Results for crystals with the Heusler structure that contain rhodium: lattice parameter a and density

The following table contains calculated values of the lattice parameter a and density for 17 crystals with the Heusler structure that contain rhodium. The calculations were performed in UPET 0.3.1 with PET-OMat-S. The mean atomic mass listed in the table is obtained from the formula and not from the calculations.

| crystal | a (Å) | density (g/cm³) | mean atomic mass (u) |
|---|---|---|---|
| Fe2CoRh | 5.870 | 8.980 | 68.4 |
| Al2FeRh | 5.871 | 6.983 | 53.2 |
| Mn2CoRh | 5.903 | 8.773 | 67.9 |
| Al2NiRh | 5.909 | 6.938 | 53.9 |
| MnRh2Si | 5.976 | 8.989 | 72.2 |
| Al2RhIr | 6.017 | 10.643 | 87.3 |
| Al2RhOs | 6.018 | 10.578 | 86.8 |
| LiAl2Rh | 6.030 | 4.962 | 41.0 |
| MnGaRh2 | 6.047 | 9.925 | 82.6 |
| MnFeRh2 | 6.064 | 9.430 | 79.2 |
| MnRh2Ge | 6.072 | 9.893 | 83.3 |
| TiMnRh2 | 6.142 | 8.846 | 77.2 |
| NiRh2Sn | 6.189 | 10.738 | 95.8 |
| FeRh2Sn | 6.262 | 10.288 | 95.1 |
| MnRh2Sn | 6.292 | 10.117 | 94.9 |
| VRh2Sn | 6.300 | 9.974 | 93.9 |
| LiIn2Rh | 6.526 | 8.113 | 84.9 |

The lattice parameter a ranges from 5.870 Å for Fe2CoRh to 6.526 Å for LiIn2Rh. A tendency is apparent: where the lattice parameter a is larger, the mean atomic mass is usually higher as well.

The tendency is not followed by TiMnRh2 and Al2RhIr. Here TiMnRh2 has the larger lattice parameter a, 6.142 Å compared with 6.017 Å, while its mean atomic mass of 77.2 u is lower than the value of 87.3 u for Al2RhIr. A second exception is given by LiAl2Rh and Fe2CoRh. Of the two, the larger lattice parameter a belongs to LiAl2Rh (6.030 Å, against 5.870 Å for Fe2CoRh), while its mean atomic mass of 41.0 u is nonetheless lower than the 68.4 u of Fe2CoRh.